Calculated values of minimum direct gap, ionisation energy and electron affinity for 13 films that contain sulfur follow. Method: PBE+D3(BJ). Program: GPAW 26.7.0. The crystal structures were relaxed beforehand with PBEsol.

| crystal | crystal structure | film | minimum direct gap (eV) | ionisation energy (eV) | electron affinity (eV) |
|---|---|---|---|---|---|
| Si2SO3(0001) | – | 7 Å, S at the surface | 2.934 | 7.1 | 4.21 |
| BeCdSeS(11-20) | R3m | 3.9 Å | 2.996 | 6.2 | 3.20 |
| MgZn2CdS4(11-20) | P3m1 | 9.8 Å | 2.354 | 6.0 | 3.68 |
| Cd2SeS(11-20) | P3m1 | 8.4 Å | 1.811 | 6.0 | 4.19 |
| ZnS(10-10) | wurtzite | 9.8 Å | 2.350 | 5.9 | 3.59 |
| Zn3Se2S(100) | Cmc2_1 | 11.7 Å | 2.209 | 5.9 | 3.67 |
| ZnCdSeS(11-20) | R3m | 8.0 Å | 1.855 | 5.8 | 3.99 |
| MgCdTeS(11-20) | P3m1 | 8.6 Å | 1.952 | 5.8 | 3.88 |
| C5S2O8(0001) | – | 8 Å, S at the surface | 2.587 | 5.8 | 3.27 |
| Na4Li2S3(111) | – | 11 Å, Li at the surface | 2.790 | 5.2 | 2.36 |
| LuCuS2(11-20) | P3m1 | 7.6 Å | 1.828 | 4.7 | 2.95 |
| CsKS(110) | half-Heusler | 13.7 Å | 1.850 | 3.2 | 1.48 |
| K2Na4S3(111) | – | 11 Å, K at the surface | 1.408 | 2.3 | 0.92 |

Of all entries, Si2SO3(0001) shows the largest electron affinity (4.21 eV) and K2Na4S3(111) the smallest electron affinity (0.92 eV). Where the electron affinity is larger, the ionisation energy is usually higher too. ZnCdSeS(11-20) has a larger electron affinity than BeCdSeS(11-20) (3.99 eV against 3.20 eV). Its ionisation energy is nevertheless lower: 5.8 eV against 6.2 eV. The 5 crystals that contain cadmium have a mean electron affinity of 3.79 eV, the others one of 2.81 eV.